# Calculated density and mean nearest-neighbour distance for crystals of space group C2/m that contain arsenic

Calculated density and mean nearest-neighbour distance of 10 crystals of space group C2/m that contain arsenic. Method PBE, program GPAW 26.7.0. The mean atomic mass is not a calculated result. It follows from the formula.

| crystal | density (g/cm³) | mean nearest-neighbour distance (Å) | mean atomic mass (u) |
|---|---|---|---|
| TaAsP | 9.18 | 2.5579 | 96 |
| NbAs2 | 7.33 | 2.6263 | 81 |
| Nb2As3P | 6.85 | 2.5906 | 74 |
| NbAsP | 6.36 | 2.5648 | 66 |
| BaSrCd4As4 | 5.91 | 2.8549 | 97 |
| Ba3Zn2As4 | 5.41 | 2.8205 | 94 |
| Na4PdPtAs4 | 4.93 | 2.7334 | 69 |
| Zn2As2O7 | 4.74 | 1.7767 | 36 |
| Mg2As2O7 | 3.79 | 1.7796 | 28 |
| Li2As3 | 3.47 | 2.4859 | 48 |

Density and mean atomic mass tend to rise together in this table. Against the trend, NbAs2 has a higher density than BaSrCd4As4, 7.33 g/cm³ against 5.91 g/cm³, while its mean atomic mass of 81 u is lower than the 97 u of BaSrCd4As4.

BaSrCd4As4 is less dense than NbAs2 despite its heavier atoms, because they take up more room: 27.370 Å³ per atom against 18.343 Å³. Averaged over the 3 crystals that contain phosphorus, density is 7.46 g/cm³. The remaining crystals average 5.08 g/cm³. Of all entries, TaAsP has the highest density and Li2As3 the lowest density, with 9.18 g/cm³ and 3.47 g/cm³.